Calculated mean nearest-neighbour distance, density of states near the Fermi level and density for crystals of space group Pm-3m

This file covers 9 crystals of space group Pm-3m. Their mean nearest-neighbour distance, density of states near the Fermi level and density are results of calculations with optB86b-vdW in VASP, not measured values. Unlike the other columns, the mean atomic mass is obtained from the formula alone.

| crystal | mean atomic mass (u) | mean nearest-neighbour distance (Å) | DOS within 0.2 eV of the Fermi level (states/eV per atom) | density (g/cm³) |
|---|---|---|---|---|
| Re3SnC | 137.9 | 2.2465 | 1.1 | 16.0 |
| Cd3HgO4 | 75.2 | 2.3891 | 0.1 | 9.2 |
| Mn3SnC | 59.1 | 2.0957 | 0.8 | 8.5 |
| SrCd3O4 | 61.1 | 2.4234 | 0.2 | 7.1 |
| CaCd3O4 | 55.2 | 2.3740 | 0.1 | 6.8 |
| Y3InO | 79.5 | 2.5686 | 0.6 | 6.2 |
| As | 74.9 | 2.7272 | 0.4 | 6.1 |
| Se | 79.0 | 2.8188 | 0.5 | 5.9 |
| Y3AlO | 61.9 | 2.5437 | 0.6 | 5.0 |

Values of the density lie between 5.0 g/cm³, for Y3AlO, and 16.0 g/cm³, for Re3SnC. As a tendency, the density is lower for crystals whose mean nearest-neighbour distance is larger. One case that departs from this is As, whose mean nearest-neighbour distance of 2.7272 Å exceeds the 2.5437 Å of Y3AlO, while its density of 6.1 g/cm³ is higher than the 5.0 g/cm³ of Y3AlO.